This table holds calculated minimum direct gaps for 9 crystals that contain gallium. The method was G0W0@PBEsol, run in VASP 6.6.1. All structures had first been relaxed with PBEsol. The mean atomic mass comes from the formula alone. No calculation is needed for it.

```json
[
  {"crystal": "GaB2N3", "structure": "Imm2", "mean atomic mass (u)": 22.23, "minimum direct gap (eV)": 4.57},
  {"crystal": "Al2GaN3", "structure": "P-3m1", "mean atomic mass (u)": 27.62, "minimum direct gap (eV)": 5.54},
  {"crystal": "Sc3GaN4", "structure": "Cmmm", "mean atomic mass (u)": 32.58, "minimum direct gap (eV)": 1.42},
  {"crystal": "ScGaN2", "structure": "P-6m2", "mean atomic mass (u)": 35.67, "minimum direct gap (eV)": 1.20},
  {"crystal": "Ga3AlN4", "structure": "Pm", "mean atomic mass (u)": 36.52, "minimum direct gap (eV)": 3.70},
  {"crystal": "GaInO3", "structure": "P6_3/mmc", "mean atomic mass (u)": 46.51, "minimum direct gap (eV)": 3.15},
  {"crystal": "AlGa2SbP2", "structure": "I-4m2", "mean atomic mass (u)": 58.36, "minimum direct gap (eV)": 1.18},
  {"crystal": "Ga3SbP2", "structure": "I-4m2", "mean atomic mass (u)": 65.48, "minimum direct gap (eV)": 1.14},
  {"crystal": "GaIn3P4", "structure": "P-43m", "mean atomic mass (u)": 67.26, "minimum direct gap (eV)": 1.35}
]
```

In most pairs of crystals, the one with the higher mean atomic mass has the smaller minimum direct gap. Ga3AlN4 is an exception. Its mean atomic mass is higher than that of Sc3GaN4, 36.52 u against 32.58 u. Yet its minimum direct gap is larger, 3.70 eV against 1.42 eV. Al2GaN3 has the largest minimum direct gap in the table, at 5.54 eV. Ga3SbP2 has the smallest, at 1.14 eV.